Below you will find 13 crystals that contain indium. Their band gaps were calculated with B3LYP, and VASP was the program used. The structures used here were relaxed beforehand with a different method, PBE. Strictly speaking, the mean atomic mass is not a result of these calculations but a value that follows from the formula.

\begin{tabular}{lrrr}
\hline
crystal & structure & band gap (eV) & mean atomic mass (u) \\
\hline
AlInN2O8 & C2 & 5.292 & 24.82 \\
Sc6AlInN8 & Pm & 2.107 & 32.72 \\
Al2InN3 & Cmc2\_1 & 3.845 & 35.13 \\
Y2Sc4Al3GaIn2N12 & C2 & 3.253 & 37.75 \\
Sc2InN3 & P-3m1 & 2.578 & 41.13 \\
ScInCu2O4 & P-3m1 & 2.394 & 43.86 \\
GaIn3N4 & P-43m & 1.247 & 58.78 \\
GaInP2 & P-4m2 & 1.871 & 61.62 \\
GaIn5P6 & P3m1 & 1.425 & 69.14 \\
In8SbAsP6 & Cm & 0.575 & 81.32 \\
Ga4In4Sb4AsP3 & P3m1 & 0.696 & 87.07 \\
In3As2P & P3m1 & 0.668 & 87.55 \\
GaIn3As4 & P-43m & 0.646 & 89.23 \\
\hline
\end{tabular}

One trend stands out: when the mean atomic mass is higher, the band gap is in most cases smaller. Not every pair follows it. Compare Y2Sc4Al3GaIn2N12 and Sc6AlInN8: the mean atomic mass of Y2Sc4Al3GaIn2N12 is 37.75 u, that of Sc6AlInN8 is 32.72 u, but for the band gap we find 3.253 eV for Y2Sc4Al3GaIn2N12 and 2.107 eV for Sc6AlInN8, so the band gap of Y2Sc4Al3GaIn2N12 is larger. Another counterexample comes from In3As2P and In8SbAsP6. If you look at the mean atomic mass, In3As2P has the higher value (87.55 u against 81.32 u). Now look at the band gap. Here In3As2P has 0.668 eV and In8SbAsP6 has 0.575 eV, so the band gap of In3As2P is larger than that of In8SbAsP6. Splitting the table into two groups helps. Those that contain aluminium, 4 crystals in all, average 3.624 eV in band gap, compared with 1.344 eV for the rest.